Table of volume per atom, density and formation energy for crystals of space group P6_3/m

MACE calculations with MACE-MPA-0 gave the volume per atom, density and formation energy of the 14 crystals of space group P6_3/m in the table. Mean atomic masses come from the chemical formulas, not from the calculations.

```json
[
  {"crystal": "LaCl3", "volume per atom (Å³)": 27.4, "mean atomic mass (u)": 61.31, "density (g/cm³)": 3.72, "formation energy (eV/atom)": -2.5656},
  {"crystal": "SiP2O7", "volume per atom (Å³)": 12.0, "mean atomic mass (u)": 20.20, "density (g/cm³)": 2.79, "formation energy (eV/atom)": -2.4803},
  {"crystal": "GdCl3", "volume per atom (Å³)": 25.4, "mean atomic mass (u)": 65.90, "density (g/cm³)": 4.31, "formation energy (eV/atom)": -2.3981},
  {"crystal": "LaBr3", "volume per atom (Å³)": 32.4, "mean atomic mass (u)": 94.66, "density (g/cm³)": 4.85, "formation energy (eV/atom)": -2.2087},
  {"crystal": "DyH3O3", "volume per atom (Å³)": 8.8, "mean atomic mass (u)": 30.50, "density (g/cm³)": 5.73, "formation energy (eV/atom)": -2.1176},
  {"crystal": "LaH3O3", "volume per atom (Å³)": 10.4, "mean atomic mass (u)": 27.13, "density (g/cm³)": 4.34, "formation energy (eV/atom)": -2.1129},
  {"crystal": "GdH3O3", "volume per atom (Å³)": 9.2, "mean atomic mass (u)": 29.75, "density (g/cm³)": 5.37, "formation energy (eV/atom)": -2.0812},
  {"crystal": "SiSb2O7", "volume per atom (Å³)": 15.0, "mean atomic mass (u)": 38.36, "density (g/cm³)": 4.23, "formation energy (eV/atom)": -1.6629},
  {"crystal": "Si3N4", "volume per atom (Å³)": 10.6, "mean atomic mass (u)": 20.04, "density (g/cm³)": 3.14, "formation energy (eV/atom)": -1.1686},
  {"crystal": "Ba3FeN3", "volume per atom (Å³)": 23.2, "mean atomic mass (u)": 72.84, "density (g/cm³)": 5.22, "formation energy (eV/atom)": -0.6007},
  {"crystal": "SiN2O7", "volume per atom (Å³)": 10.2, "mean atomic mass (u)": 16.81, "density (g/cm³)": 2.74, "formation energy (eV/atom)": -0.4226},
  {"crystal": "Ta3Te4", "volume per atom (Å³)": 25.8, "mean atomic mass (u)": 150.46, "density (g/cm³)": 9.67, "formation energy (eV/atom)": -0.2851},
  {"crystal": "Y3Cu2", "volume per atom (Å³)": 24.2, "mean atomic mass (u)": 78.76, "density (g/cm³)": 5.40, "formation energy (eV/atom)": -0.1159},
  {"crystal": "Sb3Te4", "volume per atom (Å³)": 34.7, "mean atomic mass (u)": 125.10, "density (g/cm³)": 5.99, "formation energy (eV/atom)": -0.0398}
]
```

Of all entries, Sb3Te4 reaches the largest volume per atom, 34.7 Å³, while DyH3O3 has the smallest volume per atom, 8.8 Å³. Sorting by mean atomic mass roughly sorts by volume per atom as well, with larger volumes per atom mostly among crystals of higher mean atomic mass. The tendency fails for DyH3O3 compared with Si3N4. Its mean atomic mass is higher (30.50 u against 20.04 u), but its volume per atom is smaller (8.8 Å³ against 10.6 Å³). The same deviation occurs for Y3Cu2 and LaCl3. With 78.76 u against 61.31 u, Y3Cu2 has the higher mean atomic mass, yet its volume per atom of 24.2 Å³ is smaller than the 27.4 Å³ of LaCl3.